Computed longitudinal speed of sound and elastic constant C11 for crystals that contain mercury

This table covers 12 crystals that contain mercury. Its columns give the longitudinal speed of sound and elastic constant C11, computed with SevenNet-0 using SevenNet.

| crystal | structure | longitudinal speed of sound (km/s) | C11 (GPa) |
|---|---|---|---|
| Hg2TeSe | P4/mmm | 2.67 | 70 |
| Hg2SeS | P-4m2 | 2.79 | 63 |
| Cd3HgSe2S2 | P3m1 | 3.40 | 66 |
| ZnCd2HgS4 | P3m1 | 3.81 | 75 |
| HgSnCO | R3m | 4.37 | 178 |
| Zn5HgSe2S4 | P3m1 | 4.24 | 91 |
| Cu5HgSbO6 | P-31c | 4.52 | 141 |
| ZnHgSe2 | P3m1 | 3.18 | 65 |
| Zn3HgSe2S2 | P3m1 | 3.89 | 83 |
| HgSe | zinc blende | 2.68 | 49 |
| Zn3CdHgS5 | R3m | 4.24 | 92 |
| Hg3TeSeS | P3m1 | 2.61 | 51 |

Cu5HgSbO6 has the highest longitudinal speed of sound here, 4.52 km/s. Hg3TeSeS has the lowest, 2.61 km/s. Now compare the elastic constant C11 with the longitudinal speed of sound. Crystals whose elastic constant C11 is higher mostly have a higher longitudinal speed of sound too. This is a tendency, not a strict rule. Not every pair follows this. For Hg2TeSe, the elastic constant C11 is 70 GPa, above the 63 GPa of Hg2SeS. But the longitudinal speed of sound of Hg2TeSe is 2.67 km/s, which is lower than the 2.79 km/s of Hg2SeS.